Films with (110) faces that contain oxygen: surface energy and mean nearest-neighbour distance

The following table gives calculated values for the surface energy and mean nearest-neighbour distance of 9 films with (110) faces that contain oxygen. All values come from MACE-MPA-0+D3(BJ) calculations performed in MACE 0.3.16.

| crystal | crystal structure | film | surface energy (J/m²) | mean nearest-neighbour distance (Å) |
|---|---|---|---|---|
| CaO(110) | rock salt | 13.3 Å | 1.9 | 2.321 |
| Ba2YTaO6(110) | Fm-3m | 12.0 Å | 1.6 | 2.167 |
| MgZn4O5(110) | I4/mmm | 8.5 Å | 1.1 | 2.132 |
| Ba2LiReO6(110) | Fm-3m | 8.6 Å | 0.9 | 2.075 |
| HfO2(110) | I4_1/amd | 7.1 Å | 2.0 | 1.992 |
| GeSnO4(110) | I4_1md | 6.9 Å | 1.3 | 1.902 |
| SiGeO4(110) | I4_1md | 4.3 Å | 1.3 | 1.750 |
| Y2Si2O7(110) | C2/m | 16.3 Å | 1.2 | 1.746 |
| HfSiO4(110) | F-43m | 11.7 Å | 1.5 | 1.677 |

The mean nearest-neighbour distance is largest for CaO(110), with 2.321 Å, and smallest for HfSiO4(110), with 1.677 Å. Within this set, the surface energy does not follow the mean nearest-neighbour distance in any recognizable way.